In this section we look at 13 crystals of space group Cm, whose formation energy and volume per atom were calculated with PBE+D3(BJ) in VASP 6.6.1 and are given in the table below. The mean atomic mass listed in the table follows from the formula of each crystal and does not depend on the calculations.

| crystal | formation energy (eV/atom) | mean atomic mass (u) | volume per atom (Å³) |
|---|---|---|---|
| NbWN2Cl2 | −0.57 | 62.61 | 15.1 |
| NbW3S8 | −1.00 | 75.08 | 17.5 |
| Mo2TeSeS2 | −0.72 | 77.10 | 19.3 |
| NbFeSe4 | −0.57 | 77.44 | 19.6 |
| HfSn3Se4S4 | −0.68 | 81.56 | 24.0 |
| In3Sb3Te2SeS6 | −0.40 | 82.42 | 25.2 |
| Sb2As2Te3S3 | −0.12 | 87.23 | 25.3 |
| In4As3P | −0.17 | 89.38 | 27.8 |
| In3Sb3Te4SeS4 | −0.33 | 95.16 | 26.7 |
| Ga2Sb4Te3Se6 | −0.26 | 98.87 | 26.1 |
| Hf2Se3S | −1.43 | 104.33 | 23.6 |
| GaSb3Te4Se2 | −0.19 | 110.33 | 28.5 |
| Sn2Te3Se | −0.19 | 116.53 | 28.9 |

Of the crystals in the table, Sb2As2Te3S3 has the highest formation energy, −0.12 eV/atom, and Hf2Se3S the lowest, −1.43 eV/atom. In most cases, a crystal with a larger volume per atom also has a higher formation energy, though this should be read as a tendency rather than a strict rule. Hf2Se3S is one case that doesn't fit. Its volume per atom of 23.6 Å³ is larger than the 15.1 Å³ of NbWN2Cl2. Its formation energy of −1.43 eV/atom is lower than the −0.57 eV/atom of NbWN2Cl2.